**Table of formation energy, volume per atom and density for crystals of four elements**

The table below lists the formation energy, volume per atom and density of 10 crystals of four elements, as I calculated them with MS2 in GPAW. Calculations of this kind do not show whether all of these crystals can be made, and some of them exist only on paper.

```
crystal,structure,formation energy (eV/atom),volume per atom (Å³),density (g/cm³)
Na2TiWO6,R3,-2.429,11.26,5.51
LaBe2N2Cl,P-6m2,-0.848,12.67,4.81
Zr3Al3NiCu2,P-62m,-0.554,16.12,6.19
Zr3Al3Cu2Rh,P-62m,-0.616,16.66,6.47
GaB3Sb2P2,Cmm2,0.156,16.69,5.07
InCuSeS,Pmm2,-0.428,22.73,5.28
Al2InAsP2,P3m1,-0.523,22.83,3.71
MgGeAsP,I2_12_12_1,-0.354,23.31,3.61
MgGeSbAs,I2_12_12_1,-0.177,27.73,4.40
Hg4TeSeS2,Cm,-0.164,28.88,7.71
```

In most pairs of crystals, the one with the higher formation energy also has the larger volume per atom. The tendency does not hold for GaB3Sb2P2 and MgGeAsP. The formation energy of GaB3Sb2P2 is higher (0.156 eV/atom against −0.354 eV/atom), but its volume per atom (16.69 Å³) is smaller than that of MgGeAsP (23.31 Å³). The formation energy of GaB3Sb2P2, 0.156 eV/atom, is the highest in the table, and that of Na2TiWO6, −2.429 eV/atom, is the lowest.